**Point defects in crystals that contain gallium compared by maximum shift of a host atom and density of states near the Fermi level**

For 7 point defects in crystals that contain gallium we tabulate the maximum shift of a host atom and density of states near the Fermi level. These are computed results, obtained with PBEsol using GPAW.

```
crystal   crystal structure                                                                  defect  max. shift of a host atom (Å)  DOS within 0.4 eV of the Fermi level (states/eV per atom)
Ga3Sb2As               P3m1                                        H interstitial, cell of 25 atoms                            0.5                                                       0.12
Hf5Ga3             P6_3/mcm                                       Ga interstitial, cell of 33 atoms                            0.3                                                       0.78
GaIn2Te3              P-3m1                                            In vacancy, cell of 23 atoms                            0.1                                                       0.38
GaTe              rock salt                                            Te vacancy, cell of 31 atoms                            0.1                                                       0.40
Li2GaAu               F-43m                                     Li-on-Ga antisite, cell of 32 atoms                            0.1                                                       0.30
Ti2AlGa                Cmmm  Al vacancy, +0.75% biaxial strain in the (100) plane, cell of 31 atoms                            0.0                                                       0.86
V6GaGe                 Pm-3                                            Ge vacancy, cell of 31 atoms                            0.0                                                       1.41
```

There is a tendency, rather than a strict rule, for a larger maximum shift of a host atom to accompany a lower density of states near the Fermi level. One case running against this is the Ga interstitial in Hf5Ga3, whose maximum shift of a host atom (0.3 Å) exceeds that of the In vacancy in GaIn2Te3 (0.1 Å) while its density of states near the Fermi level (0.78 states/eV per atom) is higher than that of the In vacancy in GaIn2Te3 (0.38 states/eV per atom). The highest density of states near the Fermi level in the table belongs to the Ge vacancy in V6GaGe, at 1.41 states/eV per atom, and the lowest to the H interstitial in Ga3Sb2As, at 0.12 states/eV per atom.